Calculated density and lattice parameter a for crystals of the WC type

For 9 crystals of the WC type, density and lattice parameter a were computed with LDA, using Quantum ESPRESSO 7.5, and are collected below.

```
crystal  density (g/cm³)   a (Å)
NiPt               16.56  2.6633
AgPt               16.48  2.7426
TaN                15.50  2.9077
HfN                13.98  3.0402
WS                 12.93  3.0739
MnRu               11.07  4.0187
NbN                 8.47  2.9193
NbAs                8.25  3.3656
NbP                 6.70  3.2750
```

NiPt has the highest density of the set, 16.56 g/cm³, while the lowest density is that of NbP, 6.70 g/cm³. As a rule, though with exceptions, the density is lower in crystals whose lattice parameter a is larger. Compared with NbN, WS has a larger lattice parameter a, 3.0739 Å against 2.9193 Å, and nevertheless a higher density, 12.93 g/cm³ against 8.47 g/cm³. One more exception: MnRu has a larger lattice parameter a than NbP (4.0187 Å against 3.2750 Å), and yet its density of 11.07 g/cm³ is higher than NbP's 6.70 g/cm³.

With LDA, expect volumes a little below measurement and densities a little above.